For 12 crystals of three elements, the elastic constant C13 and effective electron mass were computed at the GFN1-xTB level with tblite. The values are given in the table.

| crystal | structure | C13 (GPa) | electron mass (mₑ) |
|---|---|---|---|
| Cu2HgBr4 | I-42m | 12 | 0.4 |
| Ag5Br4F | I4/mmm | 38 | 0.9 |
| B4P3N | P6_3mc | 53 | 1.0 |
| CuAg3Br4 | R-3m | 55 | 0.5 |
| B5As2P3 | R3m | 56 | 0.4 |
| Si5SnC6 | R3 | 80 | 0.6 |
| TiGe3C4 | P3m1 | 86 | 2.0 |
| TiSi4C5 | P3m1 | 96 | 2.2 |
| Si5PbN8 | R-3m | 106 | 0.3 |
| Si5CN8 | R-3m | 123 | 0.5 |
| Si5PbN8 | I-4 | 134 | 0.9 |
| Si4GeC5 | I-4m2 | 136 | 0.4 |

No clear relation between the effective electron mass and the elastic constant C13 was found in this table. For the 6 crystals that contain silicon, the mean elastic constant C13 came to 112 GPa. For the remaining crystals it came to 50 GPa. Of the crystals listed, Si4GeC5 had the highest elastic constant C13 (136 GPa) and Cu2HgBr4 the lowest (12 GPa).